### Selected crystals of three elements and their calculated density of states near the Fermi level and net spin moment per atom

This table gives calculated values of the density of states near the Fermi level and net spin moment per atom for 21 crystals of three elements. The calculations used LDA and were carried out in SIESTA. The calculations rest on crystal structures obtained beforehand by relaxation with PBEsol. The column for mean atomic mass is derived from the composition of each crystal rather than from the calculations.

| crystal | structure | DOS within 0.2 eV of the Fermi level (states/eV per atom) | mean atomic mass (u) | net moment per atom (μB) |
|---|---|---|---|---|
| LiNiO2 | C2/m | 0.43 | 24.41 | 0.245 |
| VMnO4 | Cmmm | 0.51 | 28.31 | 0.494 |
| FeCoB2 | I-4m2 | 0.59 | 34.10 | 0.367 |
| Sr2Mn2O5 | P4/mmm | 0.14 | 40.57 | 0.773 |
| InCoO3 | cubic perovskite | 0.74 | 44.35 | 0.289 |
| NbMnSi2 | Pmn2_1 | 0.61 | 51.00 | 0.270 |
| MnAlGe | P4/nmm | 0.64 | 51.52 | 0.570 |
| Ga2Fe6C | P4/mmm | 0.80 | 54.06 | 1.122 |
| AlCo2Cu2 | Imm2 | 0.69 | 54.39 | 0.486 |
| MnFeNi6 | Fm-3m | 0.87 | 57.87 | 1.186 |
| FeCoNi2 | P4mm | 1.07 | 58.04 | 1.304 |
| MnCoNi6 | Pmm2 | 1.27 | 58.25 | 1.018 |
| RuPbO3 | cubic perovskite | 0.78 | 71.25 | 0.190 |
| Fe4Co5Pt | Cmmm | 1.05 | 71.31 | 1.915 |
| NbCoCu | Imma | 1.31 | 71.80 | 0.000 |
| Fe6NiPt | P4/mmm | 1.04 | 73.61 | 2.107 |
| TaMn2Al | Heusler | 0.80 | 79.45 | 0.494 |
| ZrCo2Sn | Heusler | 0.74 | 81.95 | 0.444 |
| ScVSn2 | Pmn2_1 | 0.79 | 83.33 | 0.327 |
| Mn3Fe3Pb2 | P-6m2 | 0.80 | 93.34 | 1.420 |
| Co3Pt2Re3 | P-6m2 | 1.04 | 140.70 | 0.274 |

Among the crystals in the table, NbCoCu has the highest density of states near the Fermi level, at 1.31 states/eV per atom, and Sr2Mn2O5 has the lowest density of states near the Fermi level, at 0.14 states/eV per atom. As a rule, though with some deviations, the crystals whose density of states near the Fermi level is higher are also those whose mean atomic mass is higher. A counterexample is provided by FeCoNi2 and ScVSn2. With a density of states near the Fermi level of 1.07 states/eV per atom, FeCoNi2 exceeds the 0.79 states/eV per atom of ScVSn2 in this respect, yet its mean atomic mass is lower: 58.04 u, as opposed to 83.33 u for ScVSn2. Taken as a group, the 5 crystals that contain oxygen reach a mean density of states near the Fermi level of 0.52 states/eV per atom. The mean for the rest of the table is 0.88 states/eV per atom. With densities of states near the Fermi level of 1.05 states/eV per atom and 1.04 states/eV per atom, Fe4Co5Pt and Co3Pt2Re3 are nearly alike in this respect. Their mean atomic masses, however, are 71.31 u and 140.70 u respectively.